Crystals of space group I-4m2 that contain oxygen: shear modulus, elastic constant C12, band gap and transverse speed of sound

Here are the calculated shear modulus, elastic constant C12, band gap and transverse speed of sound of 8 crystals of space group I-4m2 that contain oxygen. Method: r2SCAN, run in the unnamed code.

```
crystal     shear modulus (GPa)  C12 (GPa)  band gap (eV)  transverse speed of sound (km/s)
ZrGeO4                     58.7        109          3.678                               3.4
LuNbSiGeO8                 97.3         74          3.343                               4.0
LaNbSiGeO8                 72.7         58          2.831                               3.7
Li2ScInO4                  67.9        144          3.658                               3.8
LaNbSi2O8                  67.5         52          2.653                               3.7
LuNbSi2O8                 105.3         62          3.190                               4.3
LuNbGe2O8                  88.8         74          3.244                               3.7
ZrHfO4                     45.6        108          4.637                               2.6
```

In most cases, the crystal with the higher elastic constant C12 also has the larger band gap. Compare Li2ScInO4 and ZrHfO4. Li2ScInO4 has a higher elastic constant C12 (144 GPa, against 108 GPa for ZrHfO4), but a smaller band gap (3.658 eV, against 4.637 eV). For the 5 crystals that contain niobium, the band gap averages 3.052 eV. The remaining crystals average 3.991 eV.